## Crystals of space group R-3 that contain sulfur: density, elastic constant C33, lattice parameter a and elastic constant C13

Using SevenNet at the SevenNet-l3i5 level, we have calculated the density, elastic constant C33, lattice parameter a and elastic constant C13 of 9 crystals of space group R-3 that contain sulfur, and the table below sets them side by side.

```
crystal    density (g/cm³)  C33 (GPa)  a (Å)  C13 (GPa)
Li2TaNbS6            4.178      105.5   6.24         44
NiMo6S8              5.503      216.8   9.47         44
Mg6TeSO12            3.849      216.5   8.49         85
LiNbS3               3.224       47.0   6.26         21
Li2NbVS6             3.259      110.8   6.13         49
Li2NbBiS6            3.944       38.5   6.31         18
Li2NbSbS6            3.470       58.4   6.30         26
AlGaS3               3.539      151.9   6.14         50
Al3GaS6              3.084      113.9   6.08         32
```

The table suggests that the density generally follows the lattice parameter a: crystals whose lattice parameter a is larger mostly have a density that is higher too. Mg6TeSO12 is one case that doesn't fit. Its lattice parameter a of 8.49 Å is larger than the 6.24 Å of Li2TaNbS6. Its density of 3.849 g/cm³ is lower than the 4.178 g/cm³ of Li2TaNbS6. A further exception appears when we compare LiNbS3 with AlGaS3. Although LiNbS3 has a larger lattice parameter a than AlGaS3, 6.26 Å as opposed to 6.14 Å, its density is lower, at 3.224 g/cm³ compared with 3.539 g/cm³. In the table, NiMo6S8 has the highest density and Al3GaS6 the lowest, with values of 5.503 g/cm³ and 3.084 g/cm³ respectively.